We start with 8 crystals of space group P-3m1. Their minimum direct gap and mean nearest-neighbour distance were calculated with PW91 in GPAW, and the table shows the results.

```
crystal    minimum direct gap (eV)  mean nearest-neighbour distance (Å)
AlGaCu2O4                    1.888                               1.9055
BaMg2As2                     1.363                               2.8505
La2O3                        3.979                               2.4446
ScAlCu2O4                    2.318                               1.9079
Ba2SrO3                      2.466                               2.7133
CdPb2Se3                     0.537                               2.9867
CsLi3S2                      2.860                               2.5200
AlInCu2O4                    1.288                               1.9233
```

The minimum direct gap ranges from 0.537 eV for CdPb2Se3 up to 3.979 eV for La2O3. The mean nearest-neighbour distance and the minimum direct gap seem to vary independently in this set of crystals, with no clear pattern linking them.